The table covers 12 crystals that contain titanium. Its columns give the mean nearest-neighbour distance, density and degree of spin polarisation near the Fermi level, computed with PBE+D3(BJ) in VASP 6.6.1.

```
crystal     structure  mean nearest-neighbour distance (Å)  density (g/cm³)  degree of spin polarisation (%)
TiVTe4           P2/m                                2.708             6.91                            36.53
TiTeS           P-6m2                                2.607             5.38                            24.74
TiMoTe2S2       P-6m2                                2.579             6.18                            30.92
TiBr3             P-1                                2.542             4.49                            99.93
ZrTiBr3Cl3       P31m                                2.510             3.68                            80.27
TiVTe2S2         P3m1                                2.491             5.52                            33.48
TiReSe3S         P3m1                                2.488             7.08                            10.11
TiZnPbS4          R3m                                2.443             4.78                            15.72
TiVSe3S            Pm                                2.431             5.36                            40.50
TiCl3             R-3                                2.410             2.87                            99.98
TiVCl6          P-31m                                2.378             2.76                            72.16
LiTi3O6         P-3m1                                2.005             3.83                            80.24
```

On the whole, a crystal with a higher density has a lower degree of spin polarisation near the Fermi level. This is a tendency, not a law. TiVTe4 and TiZnPbS4 break the pattern. With 6.91 g/cm³ against 4.78 g/cm³, TiVTe4 has the higher density. Its degree of spin polarisation near the Fermi level of 36.53 % is higher than the 15.72 % of TiZnPbS4.